For 16 films that contain cobalt we have calculated the work function and maximum atomic spin moment with BLYP, and the runs were done in SIESTA 5.4.2. The results are tabulated below. The crystal structures had been relaxed beforehand with PBEsol.

```
crystal         crystal structure                    film  work function (eV)  max. spin moment of an atom (μB)
MnCoNiPd(110)                Pmm2                   4.2 Å                 4.2                             3.720
MnCoSi(100)                  Pnma                   8.4 Å                 3.3                             3.487
Mn2CoNi(110)               P4/mmm                   8.1 Å                 4.1                             3.456
FeCoPt2(110)                 Pmmm                   6.5 Å                 4.6                             3.118
FeCoNi(100)                  I4mm                   3.7 Å                 3.7                             2.925
Fe2CoNi(110)               P4/mmm                   6.1 Å                 4.3                             2.853
FeCoSi(110)                     –  8 Å, Fe at the surface                 4.1                             2.707
FeCo2NiB2(110)               Fmm2                   5.4 Å                 4.1                             2.699
Fe5Co(010)                   Cmmm                  17.9 Å                 4.3                             2.638
AlFe2Co(110)               P4/mmm                   7.7 Å                 4.0                             2.421
CoNiPt2(110)                 Pmmm                   6.4 Å                 4.7                             1.954
CoPd(001)                    C2/m                   8.7 Å                 4.4                             1.920
CoAg(10-10)                  R-3m                   4.6 Å                 4.1                             1.911
Co3Rh(311)             Cu3Au type                   5.4 Å                 3.9                             1.905
CoCu3(110)                   Pmmm                   6.1 Å                 4.5                             1.527
Ti2Co(100)                 I4/mmm                  11.8 Å                 2.8                             0.557
```

Maximum atomic spin moment and work function do not appear to be connected in any clear way across these crystals.